# Lattice parameter c and band gap of crystals of space group C2 that contain sulfur

Below are 6 crystals of space group C2 that contain sulfur. For each one, the table shows the lattice parameter c and band gap that come out of our HISS calculations in the unnamed plane-wave code.

```
crystal       c (Å)  band gap (eV)
Ga2Cu2Se3S    5.543           2.18
Al2Au2SeS3    5.711           2.94
Ga2CuAgTe2S2  5.765           1.88
Al2Ag2SeS3    5.839           3.51
Al2Cu2SeS3    5.408           3.48
Li2Al2SeS3    5.657           4.75
```

The lattice parameter c runs from 5.408 Å for Al2Cu2SeS3 up to 5.839 Å for Al2Ag2SeS3. If we plot band gap against lattice parameter c for these crystals, we get no clear pattern. Group the 3 crystals that contain copper together, and their mean lattice parameter c comes to 5.572 Å. The rest come to 5.736 Å. We change a single element down the group, and the lattice parameter c follows no single direction: Al2Cu2SeS3 5.408 Å, Al2Ag2SeS3 5.839 Å, Al2Au2SeS3 5.711 Å.